## Crystals of space group F-43m: shear modulus, effective hole mass and band gap

The shear modulus, effective hole mass and band gap listed here for 9 crystals of space group F-43m are calculated values (PBE, GPAW). Unlike the other columns, the mean atomic mass is fixed by the formula alone.

```
crystal,mean atomic mass (u),shear modulus (GPa),hole mass (mₑ),band gap (eV)
CaMgRh4O8,43.14,38.6,3.578,1.02
BaSrHfTiO6,54.73,99.0,1.215,2.45
ZnIn4HgS8,70.12,23.9,1.051,0.72
Al5AuS8,42.03,33.9,0.946,1.00
ZnAl4CdO8,29.55,79.2,0.881,3.10
LiAl5S8,28.45,37.7,0.863,2.20
SiGe5N8,35.95,174.7,0.703,1.92
NaLiSiH6,7.12,21.4,0.633,1.54
Y4MgZnSe8,76.93,20.9,0.415,0.70
```

SiGe5N8 has the highest shear modulus in the table (174.7 GPa), and Y4MgZnSe8 has the lowest shear modulus (20.9 GPa). Crystals with a higher shear modulus tend to have a larger band gap. An exception: Al5AuS8 has a higher shear modulus than NaLiSiH6 (33.9 GPa against 21.4 GPa), yet its band gap is smaller (1.00 eV against 1.54 eV). Compared with ZnAl4CdO8, SiGe5N8 too combines a higher shear modulus (174.7 GPa against 79.2 GPa) with a smaller band gap (1.92 eV against 3.10 eV). Calculations of this kind do not show whether all of these crystals can be made. Some exist only on paper.